The table lists densities of states near the Fermi level for 7 crystals that contain carbon, calculated with PW91 in PySCF 2.15.1. The crystal structures were relaxed beforehand with PBE. Mean atomic masses come from the formulas, not from the calculations.

```
crystal,DOS within 0.2 eV of the Fermi level (states/eV per atom),mean atomic mass (u)
SiC (NiAs type),0.1,20.0
Si3C (P3m1),0.2,24.1
Ti2CN (Pmm2),0.7,30.4
TaCr4CN4 (P3m1),0.6,45.7
Ge3C (P-4m2),0.1,57.5
TaNb4CN4 (P3m1),0.3,62.1
WC2 (P6_222),0.3,69.3
```

3 crystals here contain nitrogen. Their density of states near the Fermi level averages 0.5 states/eV per atom, against 0.2 states/eV per atom for the others. In this table the density of states near the Fermi level and the mean atomic mass show no clear relation.